**Density, minimum direct gap and volume per atom across crystals of space group Pm-3m that contain nitrogen**

Tabulated are calculated density, minimum direct gap and volume per atom (LDA, GPAW) for 6 crystals of space group Pm-3m that contain nitrogen. The mean atomic mass is not a calculated result but follows from the formula.

| crystal | density (g/cm³) | minimum direct gap (eV) | mean atomic mass (u) | volume per atom (Å³) |
|---|---|---|---|---|
| Ca3AsN | 3.441 | 0.57 | 41.8 | 20.2 |
| Ca3SbN | 3.962 | 0.29 | 51.2 | 21.5 |
| Sr3AsN | 4.688 | 0.32 | 70.4 | 24.9 |
| Sr3BiN | 6.018 | 0.16 | 97.2 | 26.8 |
| Ca3BiN | 5.186 | 0.27 | 68.6 | 22.0 |
| Ca3PN | 2.784 | 0.63 | 33.0 | 19.7 |

Sr3BiN has the highest density (6.018 g/cm³), Ca3PN the lowest (2.784 g/cm³). A higher density tends to go with a smaller minimum direct gap. The trend does not hold for Sr3AsN and Ca3SbN: with a higher density (4.688 g/cm³ against 3.962 g/cm³), Sr3AsN has a larger minimum direct gap (0.32 eV against 0.29 eV). Down the group, the density rises at each step: Ca3PN 2.784 g/cm³, Ca3AsN 3.441 g/cm³, Ca3SbN 3.962 g/cm³, Ca3BiN 5.186 g/cm³.